The table lists the effective electron masses of 7 crystals of space group P4/mmm that contain oxygen, which we calculate with LDA in FLEUR MaX-R8.1. We take the crystal structures as relaxed with r2SCAN and do not relax them again. The formula alone fixes the mean atomic mass, so the calculations do not affect it.

| crystal | mean atomic mass (u) | electron mass (mₑ) |
|---|---|---|
| SrTiAl2O6 | 28.54 | 0.87 |
| Sr2SiGeO6 | 37.19 | 0.24 |
| SrHfAl2O6 | 41.61 | 0.55 |
| BaSrTi2O6 | 41.67 | 0.55 |
| Ba2ZrSnO6 | 58.06 | 0.31 |
| InSb2BrO4 | 62.78 | 0.24 |
| KLaHf2O6 | 63.10 | 1.00 |

We find no clear link between the effective electron mass and the mean atomic mass in this set.